## Calculated density and volume per atom of crystals of three elements

We calculated the density and volume per atom of 8 crystals of three elements with PET-OMat-S, using UPET. The results are collected in the table. The mean atomic mass in the table is not a result of the calculations. It follows directly from the formula.

| crystal | structure | mean atomic mass (u) | density (g/cm³) | volume per atom (Å³) |
|---|---|---|---|---|
| Hf3SiO8 | Amm2 | 57.63 | 8.66 | 11.0 |
| K4ZnAs2 | R-3m | 53.09 | 2.35 | 37.6 |
| Si3Ge3C2 | P3m1 | 40.77 | 4.31 | 15.7 |
| YCo2Ge2 | I4/mmm | 70.41 | 7.36 | 15.9 |
| SrGa2S4 | Cccm | 50.76 | 3.45 | 24.4 |
| Y2NiIr | Heusler | 107.18 | 9.00 | 19.8 |
| Ti2CN | P-3m1 | 30.44 | 5.09 | 9.9 |
| Hf3Si4Ge7 | Cm | 82.59 | 7.09 | 19.3 |

No crystal in the table exceeds the density of Y2NiIr, which is 9.00 g/cm³, and none falls below that of K4ZnAs2, which is 2.35 g/cm³. As a rule, the density is higher where the mean atomic mass is higher, though the rule is not strict.

One exception is K4ZnAs2. Its mean atomic mass is higher than that of Ti2CN (53.09 u against 30.44 u), and still its density, at 2.35 g/cm³, is lower than that of Ti2CN, at 5.09 g/cm³. K4ZnAs2 is less dense than Ti2CN even though its atoms are heavier. The reason is that they take up more room, with a volume per atom of 37.6 Å³ against 9.9 Å³, and density is the mean atomic mass divided by the volume per atom.